## Lattice parameter a and density across crystals of space group Imm2 that contain arsenic

We calculated the lattice parameter a and density for 6 crystals of space group Imm2 that contain arsenic, using AM05 in SIESTA, and collected the results in the table that follows. Keep in mind that the mean atomic mass is fixed by the formula and isn't calculated.

| crystal | mean atomic mass (u) | a (Å) | density (g/cm³) |
|---|---|---|---|
| Ga2InAs3 | 80 | 4.1268 | 5.326 |
| In3SbAsP | 95 | 4.3942 | 5.294 |
| Ga4InAs5 | 77 | 4.1001 | 5.235 |
| AlIn2SbAs2 | 88 | 4.3302 | 5.046 |
| AlIn2As3 | 80 | 4.2264 | 4.998 |
| Cs3Rb2Ca2As3 | 87 | 5.4068 | 3.829 |

There is a tendency here: where the mean atomic mass is higher, the lattice parameter a is usually larger too. The tendency does not hold for every pair. In3SbAsP has the higher mean atomic mass (95 u against 87 u for Cs3Rb2Ca2As3), yet its lattice parameter a of 4.3942 Å is smaller than that of Cs3Rb2Ca2As3, at 5.4068 Å. If you run down the column, Cs3Rb2Ca2As3 has the largest lattice parameter a at 5.4068 Å, and Ga4InAs5 has the smallest at 4.1001 Å.

Keep in mind that the calculations say nothing about whether each crystal can be made, and some of these exist only on paper.